Table of volume per atom and minimum direct gap for crystals that contain zirconium

Here we look at 12 crystals that contain zirconium. Their volume per atom and minimum direct gap were calculated with TPSS in VASP and are given in the table.

```
crystal                    volume per atom (Å³)  minimum direct gap (eV)
Ca2ZrPbO6 (P4/mmm)                         14.6                      1.5
SrZrO3 (cubic perovskite)                  14.4                      3.8
PbZrO3 (cubic perovskite)                  14.4                      2.4
Sr2ZrHfO6 (I4/m)                           13.9                      4.0
Ba2ZrTiO6 (Fm-3m)                          13.8                      2.4
Mg4ZrN4 (P-43m)                            13.3                      2.8
Sr2ZrTiO6 (Fm-3m)                          13.2                      2.5
CaZrTiPbO6 (F-43m)                         13.0                      2.6
Zr3Si3N8 (R3)                              11.9                      2.5
ZrHfN2F2 (P-4m2)                           11.5                      3.7
ZrGeO4 (Cmmm)                              11.4                      1.4
ZrO2 (fluorite)                            11.1                      3.9
```

The minimum direct gap does not follow the volume per atom in any obvious direction for this set. The minimum direct gap spans from 1.4 eV for ZrGeO4 to 4.0 eV for Sr2ZrHfO6.